**A table of crystals with the Heusler structure with their elastic constant C44, Young's modulus, lattice parameter a and density of states near the Fermi level**

The following table collects the elastic constant C44, Young's modulus, lattice parameter a and density of states near the Fermi level for 6 crystals with the Heusler structure. Every entry comes from a calculation with BEEF-vdW in VASP.

| crystal | C44 (GPa) | Young's modulus (GPa) | a (Å) | DOS within 0.2 eV of the Fermi level (states/eV per atom) |
|---|---|---|---|---|
| CuPd2Ge | 53 | 51.24 | 6.1688 | 0.51 |
| FeCo2Pb | 58 | 113.92 | 6.1509 | 1.03 |
| InFeCo2 | 88 | 162.76 | 6.0021 | 0.44 |
| TaCuRu2 | 118 | 203.56 | 6.1624 | 1.33 |
| GaFeCo2 | 130 | 224.11 | 5.7333 | 0.28 |
| ZnFeCo2 | 132 | 176.11 | 5.7265 | 0.81 |

Comparing the columns, crystals with a higher elastic constant C44 mostly have a higher Young's modulus as well. A departure from this is found for ZnFeCo2 and TaCuRu2. Although the elastic constant C44 of ZnFeCo2 is higher (132 GPa versus 118 GPa), its Young's modulus is lower (176.11 GPa versus 203.56 GPa). Of all the crystals listed, ZnFeCo2 has the highest elastic constant C44, 132 GPa, while CuPd2Ge has the lowest, 53 GPa.